Volume per atom, net spin moment per atom outside the frozen 4f shells and formation energy of crystals that contain europium

We look at the volume per atom, net spin moment per atom outside the frozen 4f shells and formation energy of 9 crystals that contain europium. The numbers are calculated, not measured. The method is PBE+U, and the program is VASP. The mean atomic mass is not a calculated result. It follows directly from the formula. The calculations treat all these crystals alike. They do not reveal whether each can be made. Some exist only on paper.

| crystal | structure | volume per atom (Å³) | net moment per atom, without frozen 4f (μB) | formation energy (eV/atom) | mean atomic mass (u) |
|---|---|---|---|---|---|
| SmEu2Ru2Ge2 | Pbcm | 23.05 | 2.00 | -0.417 | 115 |
| Ba2Sm4EuO9 | R3 | 18.09 | 0.44 | -3.488 | 73 |
| Eu2ErRh | Pnma | 31.42 | 3.66 | -0.328 | 144 |
| NdEuB12 | Fm-3m | 10.23 | 0.00 | -0.476 | 30 |
| Eu3Er2Ga3 | P6_3/mcm | 29.34 | 2.97 | -0.352 | 125 |
| SmEu2Ga11 | C2/m | 20.74 | 0.00 | -0.422 | 87 |
| EuTmMnC2 | Pnma | 16.30 | 1.35 | -0.120 | 80 |
| EuTmNi8B2 | P6/mmm | 12.52 | 0.58 | -0.355 | 68 |
| Nd3Eu2Bi3 | P6_3/mcm | 33.67 | 1.95 | -0.762 | 170 |

The volume per atom is largest for Nd3Eu2Bi3 (33.67 Å³). It is smallest for NdEuB12 (10.23 Å³). Crystals with a larger volume per atom mostly have a higher mean atomic mass as well. This is a tendency, not a strict rule. Ba2Sm4EuO9 and EuTmMnC2 do not fit the tendency. Ba2Sm4EuO9 has a larger volume per atom (18.09 Å³, against 16.30 Å³ for EuTmMnC2). Its mean atomic mass is lower all the same (73 u, against 80 u).